The table below lists the minimum direct gap and effective hole mass of 8 crystals of three elements, which we calculate with LDA in FLEUR. The crystal structures come from an earlier relaxation with PBEsol.

```
crystal	minimum direct gap (eV)	hole mass (mₑ)
Ca3AsN (Pm-3m)	0.6	0.179
BaBrF (P4/nmm)	4.6	1.025
SrClF (P4/nmm)	5.6	1.409
CaMgO2 (R-3m)	4.3	0.871
Ca2ZnN2 (I4/mmm)	1.0	0.766
BaLiAs (P6_3/mmc)	0.8	0.190
SrSb2O6 (P-31m)	3.2	3.569
MgZnO2 (R-3m)	2.9	1.077
```

Where the minimum direct gap is larger, the effective hole mass is mostly larger too. The tendency does not hold for BaBrF and SrSb2O6. With 4.6 eV against 3.2 eV, BaBrF has the larger minimum direct gap, yet its effective hole mass is smaller: 1.025 mₑ against 3.569 mₑ. The minimum direct gap ranges from 0.6 eV for Ca3AsN to 5.6 eV for SrClF.